For 10 crystals that contain tin, the band gaps listed here were calculated with HSE06, using PySCF 2.15.1. All structures had first been relaxed with PBEsol. Mean atomic masses are taken from the formula rather than from the calculations.

\begin{tabular}{lrrr}
\hline
crystal & structure & mean atomic mass (u) & band gap (eV) \\
\hline
Sn4TeSeS2 & Pm & 93.2 & 0.608 \\
TiPdSn & half-Heusler & 91.0 & 0.807 \\
ZrSnSe4 & I-4 & 87.6 & 1.557 \\
Ge3Sn & P-6m2 & 84.1 & 0.000 \\
SiSn & wurtzite & 73.4 & 0.788 \\
SnC & wurtzite & 65.4 & 2.733 \\
HfSnO4 & Cmmm & 60.2 & 3.839 \\
SnNF & half-Heusler & 50.6 & 1.305 \\
SnO2 & P4\_2/nmc & 50.2 & 2.271 \\
SnSiO4 & Cmmm & 35.1 & 3.737 \\
\hline
\end{tabular}

Across the table, the band gap is largest for HfSnO4 (3.839 eV) and smallest for Ge3Sn (0.000 eV). As a rule, the band gap tends to be smaller where the mean atomic mass is higher.

One exception is TiPdSn: its mean atomic mass is higher than that of Ge3Sn (91.0 u against 84.1 u), yet its band gap, 0.807 eV, is larger than that of Ge3Sn, 0.000 eV. Among the 3 crystals that contain oxygen, the mean band gap is 3.282 eV, compared with 1.114 eV for the remaining ones.